### Point defects in crystals that contain vanadium: density of states near the Fermi level, change in volume per atom and distance to the site's neighbours

The density of states near the Fermi level, change in volume per atom and distance to the site's neighbours given here for 17 point defects in crystals that contain vanadium are computed values. They come from PBEsol calculations carried out with VASP 6.6.1.

\begin{tabular}{lrrrrr}
\hline
crystal & crystal structure & defect & DOS within 0.4 eV of the Fermi level (states/eV per atom) & change in volume (\%) & mean distance to neighbours (Å) \\
\hline
VPtSi & half-Heusler & 25\% Al & 0.743 & 0.71 & 2.53 \\
Ti3V2Si3 & P6\_3/mcm & Cr-doped, cell of 32 atoms & 0.692 & -0.62 & 2.48 \\
Zr4Ta3VC4N4 & P3m1 & Bi-doped, cell of 32 atoms & 0.534 & 2.82 & 2.46 \\
VZn3 & Cu3Au type & Ti-doped, cell of 32 atoms & 0.528 & 0.92 & 2.70 \\
HfTiVN3 & P-3m1 & 16.7\% Zr & 0.513 & 1.60 & 2.20 \\
ZrTiVN3 & P3m1 & 16.7\% C & 0.473 & 1.08 & 2.15 \\
Ta2VWP4 & P3m1 & 25\% Se & 0.462 & 3.21 & 2.59 \\
VMoN2 & P3m1 & 12.5\% Fe & 0.452 & 0.02 & 2.10 \\
VO2 & P4\_2/mnm & Bi-doped, cell of 24 atoms & 0.443 & 7.03 & 2.23 \\
VBO3 & R-3c & Hf-doped, cell of 40 atoms & 0.395 & 2.85 & 2.07 \\
VAl3 & I4/mmm & 20\% Cr & 0.344 & -0.68 & 2.72 \\
Zr4VC5 & R-3m & 6.67\% B & 0.325 & 0.66 & 2.37 \\
Ti3VSi8 & C222 & Ta-doped, cell of 24 atoms & 0.309 & 0.49 & 2.68 \\
Ta2NbVN4 & P3m1 & 25\% W & 0.309 & -0.24 & 2.15 \\
VSiC2 & P3m1 & 25\% Bi & 0.289 & 13.41 & 2.45 \\
VSi3C4 & P3m1 & B-doped, cell of 32 atoms & 0.274 & 1.00 & 1.93 \\
TaVN2 & P-6 & 16.7\% Sb & 0.263 & 3.21 & 2.36 \\
\hline
\end{tabular}

Within this set, the distance to the site's neighbours does not follow the change in volume per atom in any evident way. The change in volume per atom of VSiC2 with 25% Bi is the largest in this set, at 13.41 %. At the other end, VAl3 with 20% Cr has a change in volume per atom of -0.68 %.